Calculations with HSE06 in VASP 6.6.1 gave the minimum direct gaps of 13 crystals of four elements, which the table reports. The crystal structures were relaxed beforehand with PBE. The mean atomic mass follows from the chemical formula and is not a result of the calculations.

```
crystal      structure  mean atomic mass (u)  minimum direct gap (eV)
Mg2HfSiO6           R3                  35.1                     6.55
Zr2HfTiO8        P-42m                  44.7                     5.08
BaZr2PbO6         Pmm2                  62.3                     4.98
Ca2TiSnO6         Pmm2                  34.3                     4.85
LaAl2BiO6        P-3m1                  49.8                     3.77
Zr2TiSnO8        I-42m                  39.8                     3.65
ZrTi2Pb3O9       P-3m1                  63.5                     3.51
NaCu3SO            R3m                  43.6                     3.28
MgHg3Ge2Se8         C2                 100.2                     1.33
Ga2Cu2Se3S          C2                  66.9                     1.30
ZnHgPbTe3         P3m1                 142.7                     1.11
K2Au2I3F3         Fmm2                  91.0                     1.10
ZnHg2SeS2         P3m1                 101.6                     0.44
```

In most cases, a larger minimum direct gap goes with a lower mean atomic mass. The tendency does not hold for BaZr2PbO6 compared with Zr2TiSnO8. Although the minimum direct gap of BaZr2PbO6 is larger, at 4.98 eV against 3.65 eV, its mean atomic mass of 62.3 u is higher than the 39.8 u of Zr2TiSnO8. The minimum direct gap is largest for Mg2HfSiO6, at 6.55 eV, and smallest for ZnHg2SeS2, at 0.44 eV.